### Calculated density of states near the Fermi level and maximum atomic spin moment for crystals that contain iron

The table lists density of states near the Fermi level and maximum atomic spin moment for 8 crystals that contain iron, calculated with LDA in VASP. The crystal structures had been relaxed with PBEsol before these calculations. The mean atomic mass is not a calculated result. It follows from the formula.

\begin{tabular}{lrrr}
\hline
crystal & mean atomic mass (u) & DOS within 0.2 eV of the Fermi level (states/eV per atom) & max. spin moment of an atom (μB) \\
\hline
LaFe2BiO6 (R32) & 55.56 & 0.676 & 2.414 \\
FeGe (P6/mmm) & 64.24 & 0.905 & 1.246 \\
Al3Fe2 (I4/mmm) & 38.53 & 0.951 & 0.043 \\
Fe2CoPt2 (I4mm) & 112.16 & 0.967 & 2.793 \\
Fe4Co3Rh (P4/mmm) & 62.89 & 1.001 & 2.713 \\
FeCoPt (C2/m) & 103.29 & 1.102 & 2.660 \\
FeNi3Pd2 (P4mm) & 74.13 & 1.433 & 2.651 \\
FeNiAu2 (P4/mmm) & 127.12 & 1.488 & 2.820 \\
\hline
\end{tabular}

The maximum atomic spin moment ranges from 0.043 μB for Al3Fe2 to 2.820 μB for FeNiAu2. Where the mean atomic mass is higher, the maximum atomic spin moment is larger in most cases. Not every pair follows this. For FeNi3Pd2 the mean atomic mass is 74.13 u, for Fe4Co3Rh it is 62.89 u, yet the maximum atomic spin moment of FeNi3Pd2, at 2.651 μB, is smaller than the 2.713 μB of Fe4Co3Rh. Of the entries, 3 contain cobalt. Their maximum atomic spin moment averages 2.722 μB, that of the others 1.835 μB.